## Calculated values of density of states near the Fermi level and substitution energy for point defects in crystals that contain sulfur

The table lists the density of states near the Fermi level and substitution energy of 9 point defects in crystals that contain sulfur, calculated with PBE+D3(BJ) in VASP.

```
crystal    crystal structure                      defect  DOS within 0.4 eV of the Fermi level (states/eV per atom)  substitution energy (eV)
VWSeS3                  P3m1  Sb-doped, cell of 24 atoms                                                       0.36                       4.2
NbVS4                  P-6m2  Co-doped, cell of 24 atoms                                                       0.57                       1.8
TiReMo2S8               Pmm2   N-doped, cell of 24 atoms                                                       0.45                       1.7
Ta2CS2                  R-3m   I-doped, cell of 35 atoms                                                       0.26                       1.0
Pt2Se3S                 P3m1  Br-doped, cell of 24 atoms                                                       0.29                       0.5
TiSn2Se5S                 Cm  Sb-doped, cell of 27 atoms                                                       0.28                       0.4
TaBiS4                 P-6m2  Pb-doped, cell of 24 atoms                                                       0.65                       0.3
Sn2TeS3                 P3m1  Se-doped, cell of 24 atoms                                                       0.21                      −0.6
NbSbS4                  P3m1  Zr-doped, cell of 24 atoms                                                       0.53                      −1.7
```

In this set, the substitution energy did not follow the density of states near the Fermi level in any clear way. Across the table, the density of states near the Fermi level ranged from 0.21 states/eV per atom for Se-doped Sn2TeS3 to 0.65 states/eV per atom for Pb-doped TaBiS4.